### Band gaps of crystals of space group P-43m

8 crystals of space group P-43m listed. Their band gaps were calculated with MS2, run in VASP. Relaxation was done separately, with PBE. Not computed: mean atomic mass. It is fixed by the formula.

```
crystal  band gap (eV)  mean atomic mass (u)
In4Sb3N          0.000                 104.8
Zn4Te3O          0.000                  82.5
Zn4Se3S          1.674                  66.3
Si5Sn3           0.811                  62.1
Al4Sb3N          0.000                  60.9
Zn4SeS3          2.093                  54.6
Zn4S3O           1.253                  46.7
MgCu3O4          0.000                  34.9
```

Mean atomic mass shows no clear dependence on band gap in these rows. Mean band gap for the 3 crystals that contain sulfur: 1.673 eV. For the rest: 0.162 eV.